Calculations with r2SCAN+rVV10 in VASP gave the density, volume per atom and band gap of 16 crystals that contain gallium. The table below shows the results. The column for mean atomic mass is taken from the formula of each crystal. It is not a calculated result.

```
crystal      structure  density (g/cm³)  volume per atom (Å³)  mean atomic mass (u)  band gap (eV)
Ga3BiTe2Se4         Cm             5.94                  27.7                  98.9           0.00
Ga2In2SbAs3       P3m1             5.52                  26.9                  89.5           0.00
GaIn3As4          Pmm2             5.55                  26.7                  89.2           0.21
Ga2TeSe            R3m             5.22                  27.5                  86.5           0.87
GaInSe2          P-3m1             5.26                  27.0                  85.6           0.92
LiGa2Pt        Heusler            10.06                  14.1                  85.4           0.00
Al2GaSb3          Imm2             4.65                  29.1                  81.5           1.04
Ga3Sb2P           Imm2             5.27                  25.4                  80.6           0.50
Ga2InAs3          P3m1             5.44                  24.4                  79.8           0.31
GaSe              C2/m             4.97                  24.8                  74.3           0.99
GaCu2           I4/mmm             8.79                  12.4                  65.6           0.00
GaInN2          P4/mmm             7.90                  11.2                  53.1           0.00
GaS               R-3m             3.91                  21.6                  50.9           1.94
GaCuO2            P4mm             5.71                  12.0                  41.3           0.00
GaBN2             C2/m             4.04                  11.1                  27.1           2.76
GaBN2            P-62m             4.01                  11.2                  27.1           2.75
```

Of the crystals in the table, Al2GaSb3 has the largest volume per atom, at 29.1 Å³. GaBN2 (C2/m) has the smallest, at 11.1 Å³. Most crystals with a larger volume per atom also show a higher mean atomic mass. Al2GaSb3 goes against this tendency when set beside Ga2In2SbAs3. Its volume per atom is larger (29.1 Å³ against 26.9 Å³). Its mean atomic mass is lower (81.5 u against 89.5 u). The mean volume per atom is 11.2 Å³ for the 3 crystals that contain nitrogen. It is 23.0 Å³ for the rest.